Calculations with rev-vdW-DF2 in VASP supplied the maximum zone-centre phonon frequency without LO shift, formation energy, bulk modulus and band gap shown here for 6 crystals of space group P6_3/mmc.

```
crystal  max. phonon at Γ, no LO shift (cm⁻¹)  formation energy (eV/atom)  bulk modulus (GPa)  band gap (eV)
BAs                                     816.7                      0.4178                  62            0.0
WTe2                                    239.3                     −0.0523                  40            0.8
WS2                                     430.4                     −0.9689                  60            1.0
HfTe2                                   183.3                     −0.6804                  31            0.0
WSe2                                    300.1                     −0.5509                  51            0.9
MoS2                                    461.7                     −1.0393                  58            0.8
```

Bulk modulus and maximum zone-centre phonon frequency without LO shift tend to rise together here: where the bulk modulus is higher, the maximum zone-centre phonon frequency without LO shift is usually higher too. WS2 and MoS2 run against this tendency: WS2 has the higher bulk modulus of the two (60 GPa against 58 GPa), yet its maximum zone-centre phonon frequency without LO shift is lower (430.4 cm⁻¹ against 461.7 cm⁻¹). For WS2 60 GPa, WSe2 51 GPa, WTe2 40 GPa, where one element moves down its group, the bulk modulus goes down at every step.